## Results for films that contain scandium: work function, density of states near the Fermi level and mean nearest-neighbour distance

We ran PBEsol calculations in Quantum ESPRESSO 7.5 for 12 films that contain scandium. The table gives the resulting work function, density of states near the Fermi level and mean nearest-neighbour distance for each of them.

\begin{tabular}{lrrrrr}
\hline
crystal & crystal structure & film & work function (eV) & DOS within 0.2 eV of the Fermi level (states/eV per atom) & mean nearest-neighbour distance (Å) \\
\hline
ScN(001) & rock salt & 11.2 Å & 3.6 & 0.015 & 2.18 \\
MgScPtSi(10-10) & P6\_3mc & 11.2 Å & 3.3 & 0.377 & 2.56 \\
ScBC(11-20) & P6\_3/mmc & 7.3 Å & 3.5 & 0.438 & 1.89 \\
ScS(001) & rock salt & 15.4 Å & 2.9 & 0.457 & 2.51 \\
ScIrSi3(100) & I4mm & 6.1 Å & 4.5 & 0.496 & 2.42 \\
ScSe(001) & rock salt & 13.5 Å & 3.2 & 0.585 & 2.65 \\
Sc2Se2O(0001) & – & 7 Å, Se at the surface & 4.8 & 0.652 & 2.39 \\
ScVB2(010) & P2\_1/m & 9.2 Å & 3.6 & 0.670 & 2.01 \\
Mg3Sc(111) & – & 8 Å, Mg at the surface & 3.7 & 1.002 & 3.13 \\
Sc2Al(10-10) & – & 13 Å, Sc at the surface & 3.7 & 1.025 & 2.85 \\
Sc2Zr3(0001) & – & 13 Å, Sc at the surface & 3.9 & 1.239 & 3.09 \\
Sc3Al(111) & – & 10 Å, Sc at the surface & 3.8 & 1.548 & 3.01 \\
\hline
\end{tabular}

In most cases, the crystal with the larger mean nearest-neighbour distance also has the higher density of states near the Fermi level. An exception: MgScPtSi(10-10) has a mean nearest-neighbour distance of 2.56 Å and ScVB2(010) one of 2.01 Å, so the mean nearest-neighbour distance of MgScPtSi(10-10) is larger. Even so, the density of states near the Fermi level of MgScPtSi(10-10) (0.377 states/eV per atom) is lower than that of ScVB2(010) (0.670 states/eV per atom). Of all crystals here, ScN(001) comes out with the lowest density of states near the Fermi level, 0.015 states/eV per atom. At the other end is Sc3Al(111), with 1.548 states/eV per atom.